## Table of minimum direct gaps for crystals of four elements

The table lists the minimum direct gaps of 10 crystals of four elements, calculated with r2SCAN in GPAW 26.7.0. The structures used here had been relaxed with LDA in a previous step. Only the chemical formula is needed for the mean atomic mass, so it is not a result of the calculations.

\begin{tabular}{lrr}
\hline
crystal & minimum direct gap (eV) & mean atomic mass (u) \\
\hline
B3AsPN (P3m1) & 0.4 & 25 \\
NaAg2SbS4 (I-42m) & 1.0 & 61 \\
Al5BPN5 (P3m1) & 2.0 & 21 \\
Ba2ZrPbO6 (P4/mmm) & 2.5 & 67 \\
BaLiTeF (P4/nmm) & 3.1 & 73 \\
SrCaSn2O6 (Imm2) & 3.2 & 46 \\
La2LuNbO7 (Ama2) & 3.4 & 60 \\
ZrSnPb2O6 (R3m) & 3.5 & 72 \\
Ba4HfSnO8 (C2/m) & 4.1 & 70 \\
RbKIBr (R3m) & 4.7 & 83 \\
\hline
\end{tabular}

Crystals with a higher mean atomic mass mostly have a larger minimum direct gap as well. NaAg2SbS4 and SrCaSn2O6 run against this tendency. The mean atomic mass is 61 u for NaAg2SbS4 and 46 u for SrCaSn2O6, but the minimum direct gap of NaAg2SbS4, 1.0 eV, is smaller than that of SrCaSn2O6, 3.2 eV. The 3 crystals that contain tin have a mean minimum direct gap of 3.6 eV. For the others, the mean is 2.4 eV.